### Results for crystals of space group Cmm2: mean nearest-neighbour distance and density

This table holds calculated mean nearest-neighbour distance and density for 9 crystals of space group Cmm2. The calculations were done in GPAW at the PBEsol level. The mean atomic mass is given by the formula of each crystal and was not computed.

```
crystal      mean atomic mass (u)  mean nearest-neighbour distance (Å)  density (g/cm³)
Cs4Au4I7Br5                130.37                               2.8773             5.83
Ta2W3Mo                    168.23                               2.7227            17.23
TaNbW2Si8                   72.18                               2.6321             8.61
Zr2V3W4Mo                  116.66                               2.6117            12.34
Al2In2Sb3As                 90.48                               2.6106             5.03
Si7Sn9                      79.06                               2.5606             4.75
AlB3Sb2As2                  56.60                               2.2160             5.20
V2WO8                       37.61                               1.7371             4.87
MgCdB4H16                    8.91                               1.3021             1.71
```

On the whole, a higher mean atomic mass goes together with a larger mean nearest-neighbour distance in this table. The tendency does not hold for Al2In2Sb3As and TaNbW2Si8. With 90.48 u against 72.18 u, Al2In2Sb3As has the higher mean atomic mass, but with 2.6106 Å against 2.6321 Å, its mean nearest-neighbour distance is smaller.